Crystals of three elements: mean nearest-neighbour distance and band gap

Using VASP 6.6.1 with r2SCAN+D3(BJ), we calculated the mean nearest-neighbour distance and band gap for 16 crystals of three elements. The table shows what came out. The column with the mean atomic mass needs no calculation, since the formula fixes it.

```
crystal   structure  mean nearest-neighbour distance (Å)  band gap (eV)  mean atomic mass (u)
VMo3S8           Pm                                 2.38           0.00                  49.6
ReTeS           R3m                                 2.49           0.00                 115.3
Pt8TeSe7        R3m                                 2.45           0.00                 140.1
TaTeS         P-6m2                                 2.64           0.00                 113.5
TaSbI         P-6m2                                 2.85           0.00                 143.2
Mo2TeSe3      P-6m2                                 2.56           0.19                  92.7
HfSn3Se8      P-3m1                                 2.69           0.45                  97.2
AlBP2         P-4m2                                 2.11           0.90                  24.9
Mo2Se3S      Pmn2_1                                 2.46           0.93                  76.8
MgIn2S4      P6_3mc                                 2.47           0.97                  54.6
W2Se3S       P2_1/m                                 2.47           1.06                 106.1
ScSbSe3         R3m                                 2.72           1.11                  80.7
HfPt2S6       P-31m                                 2.42           1.25                  84.6
GaInS3       Cmc2_1                                 2.33           2.29                  56.1
AgC2N3         Cmcm                                 1.33           3.07                  29.0
ScNbF8         Amm2                                 1.95           4.64                  29.0
```

Crystals with a higher mean atomic mass mostly have a larger mean nearest-neighbour distance as well. Pt8TeSe7 and ScSbSe3 go against this. Although Pt8TeSe7 has the higher mean atomic mass of the two, 140.1 u against 80.7 u, its mean nearest-neighbour distance is smaller, 2.45 Å against 2.72 Å. The mean nearest-neighbour distance spans from 1.33 Å for AgC2N3 to 2.85 Å for TaSbI.